### Calculated band gaps of crystals of space group I4mm that contain iodine

Below are band gaps for 11 crystals of space group I4mm that contain iodine. These are calculated values, obtained with PBEsol in VASP 6.6.1. The mean atomic mass is not a calculated result. It follows from the formula.

| crystal | band gap (eV) | mean atomic mass (u) |
|---|---|---|
| SrPI | 0.0 | 81.83 |
| Rb2SnI4BrCl | 0.2 | 101.40 |
| Hg2IF | 1.8 | 136.77 |
| Hg2IBr | 1.4 | 152.00 |
| Cs2PbI5Br | 0.0 | 131.94 |
| CsRb3I2Br2 | 3.4 | 100.37 |
| K2SnI4BrCl | 0.3 | 91.10 |
| Cs2SnI5Cl | 0.1 | 117.16 |
| Cs2SnI5Br | 0.0 | 122.10 |
| Cs2GeI5Br | 0.0 | 116.98 |
| Cs2TeICl5 | 2.1 | 77.51 |

For these crystals, the band gap and the mean atomic mass appear unrelated. Of the crystals listed, 4 contain tin. Their mean band gap is 0.1 eV, against 1.2 eV for the others.